Germanium-doped crystals compared by distance to the site's neighbours, maximum atomic spin moment and substitution energy

We use the unnamed code to calculate, with PBEsol, the distance to the site's neighbours, maximum atomic spin moment and substitution energy of 9 germanium-doped crystals. The table collects the results.

| crystal | crystal structure | defect | mean distance to neighbours (Å) | max. spin moment of an atom (μB) | substitution energy (eV) |
|---|---|---|---|---|---|
| Fe8Co3Ni | Pm-3m | Ge-doped, cell of 24 atoms | 2.367 | 2.7 | -1.5 |
| Fe5SiB2 | I4/mcm | Ge-doped, cell of 32 atoms | 2.408 | 1.9 | 1.0 |
| InBiO3 | R3c | Ge-doped, cell of 40 atoms | 2.241 | 0.2 | 1.0 |
| CdSiAs2 | I-42d | Ge-doped, cell of 32 atoms | 2.495 | 0.2 | 1.1 |
| BiVO4 | I4_1/a | Ge-doped, cell of 24 atoms | 2.447 | 0.1 | 1.8 |
| K5CuSb2 | R-3m | Ge-doped, +1.2% biaxial strain in the (0001) plane, cell of 32 atoms | 2.300 | 0.1 | 1.8 |
| MgSe | zinc blende | Ge-doped, cell of 54 atoms | 2.668 | 0.7 | 2.8 |
| Ca2NCl | R-3m | Ge-doped, cell of 28 atoms | 2.741 | 0.3 | 3.7 |
| MnCN2 | R-3m | Ge-doped, cell of 32 atoms | 1.776 | 4.1 | 4.2 |

We find the largest distance to the site's neighbours for Ge-doped Ca2NCl, at 2.741 Å, and the smallest distance to the site's neighbours for Ge-doped MnCN2, at 1.776 Å. In this table, the substitution energy and the distance to the site's neighbours show no clear relation.